### Results for crystals of space group P4/mmm that contain silver: density and mean nearest-neighbour distance

Calculated values of density and mean nearest-neighbour distance follow for 12 crystals of space group P4/mmm that contain silver. Method: MACE-MPA-0. Program: MACE. Mean atomic mass is not a calculated result. It follows from the formula.

| crystal | density (g/cm³) | mean atomic mass (u) | mean nearest-neighbour distance (Å) |
|---|---|---|---|
| Ti2AlAgO6 | 4.81 | 33 | 2.0506 |
| Ti2GaAgO6 | 5.31 | 37 | 2.0743 |
| Zr2AlAgO6 | 5.00 | 41 | 2.1979 |
| LaTi2AgO6 | 6.04 | 44 | 2.1081 |
| Mg6InAg | 3.56 | 46 | 3.0686 |
| Mg6AgAu | 4.74 | 56 | 3.0075 |
| Hf2AlAgO6 | 7.34 | 59 | 2.1768 |
| Mn2NiAg | 7.87 | 69 | 2.6115 |
| Zn2CuAg | 8.62 | 76 | 2.6169 |
| NbAg | 9.40 | 100 | 2.7934 |
| AgSbTe2 | 6.95 | 121 | 3.0637 |
| AgIr | 15.62 | 150 | 2.7003 |

A higher mean atomic mass tends to go with a higher density, though not in every case. Mg6InAg and Ti2GaAgO6 are an exception. The mean atomic mass of Mg6InAg, 46 u, exceeds that of Ti2GaAgO6, 37 u, yet the density of Mg6InAg is lower: 3.56 g/cm³ against 5.31 g/cm³.

Volume per atom explains it. For Mg6InAg it is 21.492 Å³, for Ti2GaAgO6 only 11.539 Å³. Since density is mean atomic mass divided by this volume, Mg6InAg ends up less dense even with its heavier atoms. Mg6AgAu is another exception. It has the higher mean atomic mass (56 u against 41 u for Zr2AlAgO6), yet its density is lower, at 4.74 g/cm³ against 5.00 g/cm³. Why is Mg6AgAu less dense than Zr2AlAgO6 when its atoms are heavier? They take up more room, at 19.749 Å³ per atom against 13.739 Å³. Density is mean atomic mass over volume per atom, and here the volume wins. The density increases step by step in Ti2AlAgO6 4.81 g/cm³, Zr2AlAgO6 5.00 g/cm³, Hf2AlAgO6 7.34 g/cm³, a series in which one element descends one group. The density ranges from 3.56 g/cm³ for Mg6InAg to 15.62 g/cm³ for AgIr.